**Maximum zone-centre phonon frequency without LO shift, elastic constant C12 and elastic constant C11 across crystals with the zinc-blende structure that contain tellurium**

Here are maximum zone-centre phonon frequency without LO shift, elastic constant C12 and elastic constant C11 for 6 crystals with the zinc-blende structure that contain tellurium. None of these are measured. They were calculated with PET-OMAD-S in UPET. The mean atomic mass is not a calculated result. It follows from the formula.

| crystal | max. phonon at Γ, no LO shift (cm⁻¹) | mean atomic mass (u) | C12 (GPa) | C11 (GPa) |
|---|---|---|---|---|
| PbTe | 105.2 | 167 | 35.1 | 26.69 |
| HgTe | 108.6 | 164 | 34.9 | 42.45 |
| MgTe | 235.9 | 76 | 37.2 | 46.53 |
| CdTe | 143.5 | 120 | 35.4 | 51.54 |
| ZnTe | 183.8 | 96 | 39.2 | 68.95 |
| BeTe | 468.3 | 68 | 40.2 | 94.39 |

- BeTe has the highest maximum zone-centre phonon frequency without LO shift, at 468.3 cm⁻¹. PbTe has the lowest, at 105.2 cm⁻¹.
- The crystal first by maximum zone-centre phonon frequency without LO shift is last by mean atomic mass, and so on down the whole list.
- Consider ZnTe 183.8 cm⁻¹, CdTe 143.5 cm⁻¹, HgTe 108.6 cm⁻¹. Here the maximum zone-centre phonon frequency without LO shift decreases with each step down the group.